Calculated minimum direct gap and effective electron mass of crystals that contain caesium

We calculated the minimum direct gap and effective electron mass of 12 crystals that contain caesium with TASK, using GPAW 26.7.0, and collect the results here. We took the structures as relaxed with r2SCAN and did not relax them again. Unlike the other columns, the mean atomic mass is taken from the formula rather than calculated.

\begin{tabular}{lrrr}
\hline
crystal & minimum direct gap (eV) & electron mass (mₑ) & mean atomic mass (u) \\
\hline
CsYHgSe3 (Cmcm) & 2.6 & 0.40 & 109.89 \\
CsMgSb (P4/nmm) & 2.4 & 0.34 & 92.99 \\
CsCaBr3 (cubic perovskite) & 6.8 & 0.82 & 82.54 \\
CsSnBr3 (cubic perovskite) & 1.3 & 0.17 & 98.27 \\
Cs2NaYF6 (Fm-3m) & 10.2 & 3.69 & 49.17 \\
Cs2NaYCl6 (Fm-3m) & 6.7 & 1.92 & 59.04 \\
Cs2AgBiBr6 (Fm-3m) & 3.3 & 0.31 & 106.21 \\
CsLaS2 (R-3m) & 4.1 & 0.73 & 83.98 \\
CsBiTe2 (R-3m) & 2.2 & 0.22 & 149.27 \\
CsGeI3 (cubic perovskite) & 0.7 & 0.10 & 117.25 \\
CsGeCl3 (cubic perovskite) & 1.4 & 0.19 & 62.38 \\
Cs3Sb (P6\_3/mmc) & 2.2 & 0.37 & 130.12 \\
\hline
\end{tabular}

As a rule, the effective electron mass is larger where the minimum direct gap is larger, with some exceptions. The trend does not hold for Cs2AgBiBr6 and Cs3Sb. With 3.3 eV against 2.2 eV, Cs2AgBiBr6 has the larger minimum direct gap, and still its effective electron mass, at 0.31 mₑ, is smaller than that of Cs3Sb, at 0.37 mₑ.